Here we collect calculated values of the band gap and mean nearest-neighbour distance for 10 sheets that contain barium. Every value comes from PBEsol calculations run in GPAW.

```
crystal        band gap (eV)  mean nearest-neighbour distance (Å)
BaSn3O4                 1.86                               2.1862
BaZrPCl                 0.49                               2.7447
Ba4Zr3SnP4Cl4           0.00                               2.7478
Ba2ZrSnP2Cl2            0.40                               2.7532
BaSrHf2Se12             0.00                               2.7539
Ba4ZrSn3P4Cl4           0.00                               2.7719
BaHfSe6                 0.00                               2.7965
BaSnPCl                 1.18                               2.8686
BaSb2Te4                0.79                               3.1066
BaIBr                   4.43                               3.2830
```

The band gap and the mean nearest-neighbour distance show no obvious connection across these crystals.